### Change in volume per atom, distance to the site's neighbours, maximum atomic spin moment and maximum gap near the Fermi level of lead-doped crystals

Here are 18 lead-doped crystals, each with its change in volume per atom, distance to the site's neighbours, maximum atomic spin moment and maximum gap near the Fermi level as calculated with r2SCAN+rVV10 in the unnamed code.

| crystal | crystal structure | defect | change in volume (%) | mean distance to neighbours (Å) | max. spin moment of an atom (μB) | max. gap near the Fermi level (eV) |
|---|---|---|---|---|---|---|
| GaCuO2 | Pna2_1 | Pb-doped, cell of 32 atoms | 3.8 | 2.611 | 0.336 | 0.7 |
| AgGaS2 | I-42d | Pb-doped, cell of 64 atoms | 1.6 | 2.648 | 0.137 | 0.7 |
| Mg2InAgTe4 | I-42m | Pb-doped, cell of 40 atoms | 1.0 | 2.995 | 0.125 | 0.9 |
| Ga2InP3 | I-4m2 | Pb-doped, cell of 30 atoms | 1.5 | 2.670 | 0.099 | 1.0 |
| Zn2AlCuTe4 | I-42m | Pb-doped, cell of 40 atoms | 2.1 | 2.966 | 0.104 | 1.0 |
| SrSc2O4 | Cmcm | Pb-doped, cell of 42 atoms | 2.2 | 2.324 | 0.187 | 1.4 |
| Zn2AlCuS4 | I-42m | Pb-doped, cell of 40 atoms | 2.7 | 2.652 | 0.131 | 1.5 |
| Ga2S3 | P6_1 | Pb-doped, cell of 30 atoms | 4.1 | 2.685 | 0.245 | 1.5 |
| Sc2O3 | C2/m | Pb-doped, cell of 30 atoms | 3.1 | 2.309 | 0.184 | 1.6 |
| YGaO3 | P6_3cm | Pb-doped, cell of 30 atoms | 4.2 | 2.260 | 0.208 | 1.7 |
| NbGaO4 | C2/m | Pb-doped, cell of 36 atoms | 4.3 | 2.267 | 0.185 | 2.0 |
| LaYAl2O6 | R32 | Pb-doped, cell of 40 atoms | 5.9 | 2.213 | 0.147 | 2.3 |
| LaGaO3 | R-3c | Pb-doped, cell of 40 atoms | 4.6 | 2.225 | 0.209 | 2.3 |
| ScVO4 | I4_1/a | Pb-doped, cell of 24 atoms | 4.9 | 2.052 | 0.215 | 2.4 |
| YAlO3 | Pnma | Pb-doped, cell of 40 atoms | 6.3 | 2.212 | 0.220 | 2.7 |
| Y2O3 | Ia-3 | Pb-doped, cell of 40 atoms | 0.7 | 2.364 | 0.203 | 2.8 |
| La2O3 | P-3m1 | Pb-doped, cell of 45 atoms | -0.1 | 2.570 | 0.148 | 3.0 |
| LiTaO3 | R3c | Pb-doped, cell of 40 atoms | 1.6 | 2.131 | 0.147 | 3.1 |

On the whole, the distance to the site's neighbours drops as the maximum gap near the Fermi level rises, though not in every case. Compare Pb-doped La2O3 and Pb-doped YGaO3. The maximum gap near the Fermi level is 3.0 eV for Pb-doped La2O3 and 1.7 eV for Pb-doped YGaO3, so Pb-doped La2O3 has the larger maximum gap near the Fermi level. Still, its distance to the site's neighbours of 2.570 Å is larger than the 2.260 Å of Pb-doped YGaO3. In the table, 12 crystals contain oxygen. Their mean maximum gap near the Fermi level is 2.2 eV, compared with 1.1 eV for the rest.